### Results for films that contain yttrium: surface energy and mean nearest-neighbour distance

This table covers 16 films that contain yttrium. The surface energy and mean nearest-neighbour distance shown for each were computed with PET-OMat-S, and the runs were done in UPET.

| crystal | crystal structure | film | surface energy (J/m²) | mean nearest-neighbour distance (Å) |
|---|---|---|---|---|
| YB12(001) | Fm-3m | 7.5 Å | 3.338 | 1.76 |
| Y2Sc3AlN6(010) | C2/m | 14.6 Å | 2.077 | 2.16 |
| YAl2N3(110) | Cmc2_1 | 15.0 Å | 1.543 | 1.94 |
| Y3In2N5(11-20) | R-3m | 3.4 Å | 1.371 | 2.15 |
| YAlO3(11-20) | R-3c | 8.0 Å | 1.210 | 1.95 |
| YAuGe(11-20) | P6_3mc | 4.5 Å | 1.102 | 2.78 |
| YNbPd(110) | I4mm | 6.8 Å | 1.020 | 2.74 |
| YSc(11-20) | WC type | 6.9 Å | 0.979 | 3.25 |
| Y2Sc2Si3(11-20) | P-6m2 | 4.7 Å | 0.927 | 2.66 |
| Y2AlSi2Sn(010) | C2/m | 6.2 Å | 0.914 | 2.75 |
| LiYAlSi2(100) | Imm2 | 4.0 Å | 0.878 | 2.55 |
| YCd2(11-20) | P6/mmm | 5.0 Å | 0.846 | 3.14 |
| YCdPt(110) | I4mm | 5.2 Å | 0.787 | 2.82 |
| YBi(001) | rock salt | 12.5 Å | 0.471 | 3.13 |
| YPb3(111) | Cu3Au type | 8.5 Å | 0.344 | 3.28 |
| BaYAs(100) | I4/mmm | 8.9 Å | −0.051 | 3.08 |

In this table, YPb3(111) has the largest mean nearest-neighbour distance, at 3.28 Å, and YB12(001) the smallest, at 1.76 Å. As a rule, the surface energy is lower where the mean nearest-neighbour distance is larger, with some exceptions. Compare YAuGe(11-20) and LiYAlSi2(100). The mean nearest-neighbour distance is larger for YAuGe(11-20) (2.78 Å against 2.55 Å), but the surface energy of YAuGe(11-20) is higher (1.102 J/m² against 0.878 J/m²), contrary to the trend.